Crystals that contain arsenic: density and volume per atom

For 16 crystals that contain arsenic, the density and volume per atom were obtained from PBE calculations carried out with VASP, and the results are collected in the following table. The mean atomic mass is not a result of the calculations but follows directly from the chemical formula.

```
crystal             density (g/cm³)  mean atomic mass (u)  volume per atom (Å³)
B3As2 (P4mm)                  4.707                    36                 12.86
MnCuAs (P4/nmm)               7.323                    64                 14.62
ZrB3As4 (Im-3m)               5.882                    53                 14.94
AsO (zinc blende)             4.575                    45                 16.50
Zn3As (P4/mmm)                6.706                    68                 16.78
NbAs (I4mm)                   7.592                    84                 18.35
GaAlAs2 (R-3m)                5.303                    62                 19.30
ScAsS (P1)                    3.982                    51                 21.12
AlAs3 (P6_3)                  4.927                    63                 21.21
Sb2As2C (P-6m2)               5.330                    81                 25.26
Ga3SbAs2 (Imm2)               5.165                    80                 25.76
BiAsS (P4/nmm)                6.652                   105                 26.29
GaIn3As4 (P1)                 5.251                    89                 28.22
As2Te (P4_2/mmc)              5.426                    92                 28.30
PbAs (zinc blende)            6.376                   141                 36.74
Ba3As2 (Pm-3m)                3.929                   112                 47.49
```

As a rule, those crystals whose volume per atom is larger also have a mean atomic mass that is higher. Not every pair follows the trend. ScAsS, whose volume per atom is larger than that of MnCuAs (21.12 Å³ versus 14.62 Å³), has a mean atomic mass of 51 u, which is lower than the 64 u found for MnCuAs. The volume per atom ranges from 12.86 Å³ for B3As2 to 47.49 Å³ for Ba3As2.